Change in volume per atom, maximum atomic spin moment, maximum gap near the Fermi level and distance to the site's neighbours for a set of point defects in crystals that contain sulfur

The following table contains the change in volume per atom, maximum atomic spin moment, maximum gap near the Fermi level and distance to the site's neighbours of 7 point defects in crystals that contain sulfur. All values are calculated, using PBE in the unnamed code.

| crystal | crystal structure | defect | change in volume (%) | max. spin moment of an atom (μB) | max. gap near the Fermi level (eV) | mean distance to neighbours (Å) |
|---|---|---|---|---|---|---|
| MnS | R-3m | Cd-doped, cell of 28 atoms | 2.0 | 4.115 | 0.782 | 2.675 |
| MgS | rock salt | 3.7% As | 0.8 | 0.307 | 1.961 | 2.681 |
| MgCdS2 | P3m1 | As-doped, cell of 36 atoms | 0.8 | 0.263 | 1.300 | 2.611 |
| MgZnCd2S2O2 | Amm2 | P-doped, cell of 32 atoms | 0.4 | 0.220 | 0.673 | 2.334 |
| KYS2 | R-3m | P-doped, cell of 52 atoms | 0.3 | 0.399 | 1.906 | 2.827 |
| Rb2MnS2 | Ibam | Cu-doped, cell of 30 atoms | -1.5 | 4.041 | 1.012 | 2.412 |
| CdS | I-4m2 | 25% Mn, +2% biaxial strain in the (001) plane | -4.1 | 4.097 | 0.445 | 2.431 |

Crystals with a larger distance to the site's neighbours tend to have a larger maximum gap near the Fermi level as well. Cd-doped MnS and As-doped MgCdS2 run against this tendency. Cd-doped MnS has the larger distance to the site's neighbours of the two (2.675 Å against 2.611 Å), yet its maximum gap near the Fermi level is smaller (0.782 eV against 1.300 eV).